**Table of minimum direct gap and Poisson's ratio for crystals that contain oxygen**

Listed below are the minimum direct gap and Poisson's ratio of 12 crystals that contain oxygen, each computed at the r2SCAN+rVV10 level with the unnamed plane-wave code.

| crystal | structure | minimum direct gap (eV) | Poisson's ratio |
|---|---|---|---|
| PbSb2O6 | R3 | 2.10 | 0.2296 |
| BaHgO2 | R-3m | 3.00 | 0.4234 |
| HfZnGe2O5 | P3m1 | 0.39 | 0.3533 |
| CO2 | rutile | 7.70 | 0.2893 |
| Sr2HfPbO6 | Fm-3m | 3.34 | 0.2761 |
| Ca4As2O | I4/mmm | 1.79 | 0.2056 |
| Ca4Bi2O | I4/mmm | 1.44 | 0.2232 |
| SnO | Pmn2_1 | 2.36 | 0.2048 |
| SiPbO3 | Cmcm | 1.46 | 0.2603 |
| MgHf2ZnO6 | R3 | 5.21 | 0.3239 |
| ZnO | P4_2/mnm | 1.16 | 0.3922 |
| WPbO4 | I4_1/a | 3.67 | 0.3454 |

Within this table, the Poisson's ratio could not be predicted from the minimum direct gap. Among these crystals, the minimum direct gap reached its maximum of 7.70 eV for CO2 and its minimum of 0.39 eV for HfZnGe2O5.